Mean nearest-neighbour distance, density and formation energy across a set of crystals that contain oxygen

For 11 crystals that contain oxygen, we calculated the mean nearest-neighbour distance, density and formation energy with SevenNet-l3i5 in SevenNet 0.13.0, and the results are listed in the table. One column is not a result of the calculations at all: the mean atomic mass is given by the formula. A word of caution: whether all of these crystals can be made is not something these calculations reveal. Some exist only on paper.

| crystal | structure | mean nearest-neighbour distance (Å) | density (g/cm³) | mean atomic mass (u) | formation energy (eV/atom) |
|---|---|---|---|---|---|
| Na4SiGeSO5 | Cm | 1.9290 | 2.676 | 25.39 | -1.8139 |
| LiNbH3O | P-1 | 1.8930 | 3.123 | 19.81 | -0.6306 |
| CaTiO3 | Cmcm | 2.0590 | 3.927 | 27.19 | -3.1348 |
| Cu2H3IO3 | R-3m | 1.3815 | 4.564 | 33.89 | -0.6447 |
| MgSnO2 | P4/nmm | 2.0684 | 4.625 | 43.75 | -1.7729 |
| Sr3TiNb2O9 | P-3m1 | 2.1776 | 5.364 | 42.70 | -2.8944 |
| SrSbO3 | cubic perovskite | 2.2775 | 5.742 | 51.48 | -1.9546 |
| Cu2O | Cmcm | 1.8743 | 5.962 | 47.70 | -0.3234 |
| ZrGeO4 | R-3m | 2.1136 | 6.025 | 37.98 | -2.0961 |
| Ba2SrHfTi2O9 | P3m1 | 2.1482 | 6.415 | 52.03 | -3.1856 |
| Cu2PbO2 | C2/c | 1.9487 | 7.722 | 73.26 | -0.7053 |

If we sort the table by mean nearest-neighbour distance, SrSbO3 comes out on top with 2.2775 Å and Cu2H3IO3 at the bottom with 1.3815 Å. In most cases, going to a crystal with a larger mean nearest-neighbour distance brings a lower formation energy. The tendency does not hold everywhere. Take SrSbO3 and CaTiO3: SrSbO3 has the larger mean nearest-neighbour distance, 2.2775 Å against 2.0590 Å, but its formation energy of -1.9546 eV/atom is higher than the -3.1348 eV/atom of CaTiO3. Take CaTiO3 and MgSnO2. Their mean nearest-neighbour distances are close, 2.0590 Å and 2.0684 Å, while their formation energies are clearly apart, -3.1348 eV/atom and -1.7729 eV/atom.